Calculated refractive index, static permittivity and maximum zone-centre phonon frequency without LO shift for crystals that contain aluminium

With PBEsol in the unnamed code, we calculate the refractive index, static permittivity and maximum zone-centre phonon frequency without LO shift of 6 crystals that contain aluminium and list them below.

<table>
<tr><th>crystal</th><th>long-wavelength refractive index</th><th>static relative permittivity</th><th>max. phonon at Γ, no LO shift (cm⁻¹)</th></tr>
<tr><td>ScAlSb2O6 (R3m)</td><td>2.26</td><td>15</td><td>744.9</td></tr>
<tr><td>Al2GaInN4 (P-42m)</td><td>2.39</td><td>10</td><td>667.3</td></tr>
<tr><td>ZnAlInO4 (Imma)</td><td>2.03</td><td>11</td><td>645.9</td></tr>
<tr><td>AlS (Pnnm)</td><td>2.47</td><td>9</td><td>493.9</td></tr>
<tr><td>Al3As2P (P3m1)</td><td>3.01</td><td>11</td><td>426.1</td></tr>
<tr><td>AlGaInP3 (Cm)</td><td>3.16</td><td>12</td><td>424.3</td></tr>
</table>

ScAlSb2O6 has the highest maximum zone-centre phonon frequency without LO shift in the table, 744.9 cm⁻¹, and AlGaInP3 has the lowest maximum zone-centre phonon frequency without LO shift, 424.3 cm⁻¹. On the whole, the crystals with the higher maximum zone-centre phonon frequency without LO shift have the lower refractive index. The tendency fails for ScAlSb2O6 against ZnAlInO4: the maximum zone-centre phonon frequency without LO shift of ScAlSb2O6 is higher (744.9 cm⁻¹ versus 645.9 cm⁻¹), and still its refractive index is higher (2.26 versus 2.03).